I computed defect formation energy and maximum shift of a host atom for 14 point defects in crystals that contain palladium with SevenNet-l3i5, using SevenNet. The results are in the table.

```
crystal      crystal structure                                                                      defect  defect formation energy (eV)  max. shift of a host atom (Å)
PdPt3Si2Ge2                 Pm                  Ge vacancy (next to 1 Pd, 5 Pt and 2 Si), cell of 31 atoms                           1.1                           0.18
Ga7Pd3                   Im-3m                                  Ga vacancy (4-fold site), cell of 39 atoms                           0.8                           0.27
AuPd                      R-3m  O interstitial, +0.8% biaxial strain in the (0001) plane, cell of 33 atoms                           0.5                           0.29
Zr4Pd2O                  Fd-3m                                            H interstitial, cell of 29 atoms                           1.4                           0.04
CoNiPdSi6                 P3m1                                         Pd-on-Co antisite, cell of 36 atoms                           1.3                           0.23
PdPt7Si7Ge                  Pm                                  Si vacancy (site 4 of 5), cell of 31 atoms                           1.0                           0.20
FePd                      R-3m                                         Fe-on-Pd antisite, cell of 32 atoms                           0.1                           0.14
K2PdC2                   P-3m1                                            C interstitial, cell of 31 atoms                           2.9                           1.67
HfPd2                   I4/mmm       Pd vacancy, +2.4% biaxial strain in the (001) plane, cell of 26 atoms                           1.9                           0.15
LaPd2Sb2                P4/nmm                                  Sb vacancy (4-fold site), cell of 29 atoms                           1.2                           0.22
Au2PdPt                   P2/m                  Au vacancy (next to 6 Au, 2 Pd and 4 Pt), cell of 31 atoms                           0.6                           0.12
LaGa6Pd                 P4/mmm                 Pd-on-Ga antisite (next to 3 Ga and 2 Pd), cell of 32 atoms                          -0.6                           0.23
PdPtSi                    Amm2                           Pd-on-Pt antisite (4-fold site), cell of 36 atoms                           0.1                           0.05
FeNiPd2                   P2/m           Ni-on-Pd antisite (next to 2 Fe, 4 Ni and 6 Pd), cell of 32 atoms                           0.0                           0.09
```

I find no clear relation between the maximum shift of a host atom and the defect formation energy in this table. The C interstitial in K2PdC2 has the largest maximum shift of a host atom in the table, 1.67 Å. The H interstitial in Zr4Pd2O has the smallest, 0.04 Å.